### Crystals of space group Cmme: density, formation energy and mean nearest-neighbour distance

Take 15 crystals of space group Cmme. Their density, formation energy and mean nearest-neighbour distance, as listed below, were obtained from PBEsol calculations in GPAW. The mean atomic mass is given by the composition. The calculations do not produce it.

```
crystal,mean atomic mass (u),density (g/cm³),formation energy (eV/atom),mean nearest-neighbour distance (Å)
AgW,145.86,15.009,0.317,2.70
AgMo,101.91,10.584,0.244,2.67
NbAg,100.39,9.819,0.060,2.76
MnFe2,55.54,8.473,0.044,2.40
Zn3AsP,60.41,5.352,0.037,2.45
WMo,139.90,14.977,0.003,2.72
NbW,138.37,13.959,-0.043,2.73
TaW,182.39,18.274,-0.044,2.73
Al4CuAu,61.41,6.346,-0.182,2.58
NaMnFeAs2,56.72,5.505,-0.235,2.50
KMnFeAs2,59.95,5.200,-0.295,2.55
TiAuPd,117.09,12.322,-0.593,2.66
Li3InSe2,48.93,2.763,-0.620,2.49
Sc2GeTe4,96.13,5.745,-0.812,2.88
Zr2HfTiN4,58.10,8.674,-1.902,2.21
```

In the table, Sc2GeTe4 has the largest mean nearest-neighbour distance. That value is 2.88 Å. At the other end sits Zr2HfTiN4, with 2.21 Å. Now compare the mean nearest-neighbour distance with the mean atomic mass. Crystals whose mean nearest-neighbour distance is larger mostly have a higher mean atomic mass too. This is a tendency, not a strict rule. Not every pair follows this. For Sc2GeTe4, the mean nearest-neighbour distance is 2.88 Å, above the 2.70 Å of AgW. But the mean atomic mass of Sc2GeTe4 is 96.13 u, which is lower than the 145.86 u of AgW. The same thing happens with NbAg and WMo. NbAg has a mean nearest-neighbour distance of 2.76 Å, and WMo has 2.72 Å. That gives NbAg the larger mean nearest-neighbour distance. But in mean atomic mass it is 100.39 u against 139.90 u, so NbAg's mean atomic mass is lower.